The table lists mean nearest-neighbour distance, band gap and work function for 13 films that contain magnesium, calculated with PBEsol in the unnamed plane-wave code.

\begin{tabular}{lrrrrr}
\hline
crystal & crystal structure & film & mean nearest-neighbour distance (Å) & band gap (eV) & work function (eV) \\
\hline
MgGeN2(10-10) & R-3m & 3.4 Å & 1.98 & 0.000 & 5.4 \\
MgHf2In4(100) & – & 10 Å, Mg at the surface & 2.96 & 0.000 & 3.7 \\
MgNi2Sn(110) & Heusler & 6.5 Å & 2.55 & 0.000 & 4.3 \\
Mg3Zn2O5(100) & – & 13 Å, Zn at the surface & 2.01 & 0.000 & 5.1 \\
BaMgZnGe2(100) & – & 9 Å, Zn at the surface & 2.76 & 0.000 & 3.5 \\
CeMgAl6(111) & – & 10 Å, Mg at the surface & 2.87 & 0.000 & 4.1 \\
MgAl2Cu(001) & Cmcm & 7.0 Å & 2.48 & 0.000 & 4.0 \\
MgCu4P2(001) & P4\_2/mnm & 5.6 Å & 2.29 & 0.000 & 5.0 \\
MgAu2Sn2Pb(11-20) & R3m & 6.9 Å & 2.76 & 0.000 & 4.1 \\
MgZnCuO3(11-20) & P3m1 & 4.8 Å & 1.87 & 0.000 & 4.9 \\
MgAl5Ru3(10-10) & – & 15 Å, Mg at the surface & 2.52 & 0.000 & 3.7 \\
Li5Mg2(110) & – & 11 Å, Mg at the surface & 3.02 & 0.000 & 3.6 \\
Li2Mg4CoAu(11-20) & R-3m & 11.3 Å & 2.67 & 0.000 & 3.9 \\
\hline
\end{tabular}

The mean nearest-neighbour distance and the work function tend to move in opposite directions: a larger mean nearest-neighbour distance usually comes with a smaller work function. CeMgAl6(111) and MgAl5Ru3(10-10) go against this. The mean nearest-neighbour distance is 2.87 Å for CeMgAl6(111) and 2.52 Å for MgAl5Ru3(10-10), while the work function is 4.1 eV for CeMgAl6(111) and 3.7 eV for MgAl5Ru3(10-10), so CeMgAl6(111) has the larger work function despite its larger mean nearest-neighbour distance.